Calculated density and elastic constant C44 across crystals that contain sulfur

For 6 crystals that contain sulfur, the table gives the density and elastic constant C44 that CP2K 2026.2 yields at the PBE+D3(BJ) level.

```
crystal            density (g/cm³)  C44 (GPa)
Bi2SO2 (I4/mmm)                8.9          4
Sn2SeS3 (P3m1)                 4.9         13
GaInS2 (R3m)                   4.3         13
AgS (zinc blende)              5.2          6
LiAlS2 (R3m)                   2.1         14
Cd2SeS (R3m)                   5.2         12
```

A higher density tends to go with a lower elastic constant C44 in this set. The table places LiAlS2 at the top in elastic constant C44, with 14 GPa, and Bi2SO2 at the bottom, with 4 GPa.